**Calculated lattice parameter b and formation energy for crystals of space group Pmmn that contain antimony**

Calculations with PBEsol in VASP supplied the lattice parameter b and formation energy for the 7 crystals of space group Pmmn that contain antimony listed here.

```
crystal   b (Å)  formation energy (eV/atom)
CdSnSbBr  4.252                       -0.26
Ni3Sb     5.254                       -0.20
Cu3Sb     5.383                        0.06
InAu2Sb   5.517                       -0.16
Ru3Sb     5.616                        0.16
GaInSb2   5.817                        0.12
Ag3Sb     5.902                        0.01
```

Broadly speaking, lattice parameter b and formation energy increase together in this table. One departure from the rule concerns Ag3Sb and Ru3Sb. Although Ag3Sb has the larger lattice parameter b (5.902 Å, compared with 5.616 Å), its formation energy of 0.01 eV/atom is lower than the 0.16 eV/atom of Ru3Sb. The formation energy ranges from -0.26 eV/atom for CdSnSbBr to 0.16 eV/atom for Ru3Sb.